**Computed mean nearest-neighbour distance, transverse speed of sound and density across crystals that contain aluminium**

All values below come from r2SCAN calculations in the unnamed code and give the mean nearest-neighbour distance, transverse speed of sound and density of 10 crystals that contain aluminium.

```
crystal             mean nearest-neighbour distance (Å)  transverse speed of sound (km/s)  density (g/cm³)
AlAg (WC type)                                     2.78                               2.4              6.8
ZnAlGaSiAs4 (I-4)                                  2.40                               3.2              4.6
Ta2Al5Rh (P4/mmm)                                  2.72                               3.2              8.0
AlB2Sb3 (C222_1)                                   2.36                               3.3              5.3
Al3Cu (C2/m)                                       2.66                               3.3              4.1
NaLiAl2O4 (C222_1)                                 1.84                               4.2              2.7
Al6Ru (R-3)                                        2.69                               4.3              4.2
Sc2AlN3 (R3)                                       1.99                               4.3              3.5
Al2GaN3 (Cmc2_1)                                   1.90                               5.4              4.3
Sc3Al2N5 (Immm)                                    2.11                               6.2              4.2
```

A larger mean nearest-neighbour distance mostly comes with a lower transverse speed of sound. Not every pair follows the rule. The mean nearest-neighbour distance of Al6Ru is larger than that of AlB2Sb3, 2.69 Å against 2.36 Å, yet its transverse speed of sound, 4.3 km/s, is higher than that of AlB2Sb3, 3.3 km/s. The highest transverse speed of sound belongs to Sc3Al2N5 (6.2 km/s), the lowest to AlAg (2.4 km/s).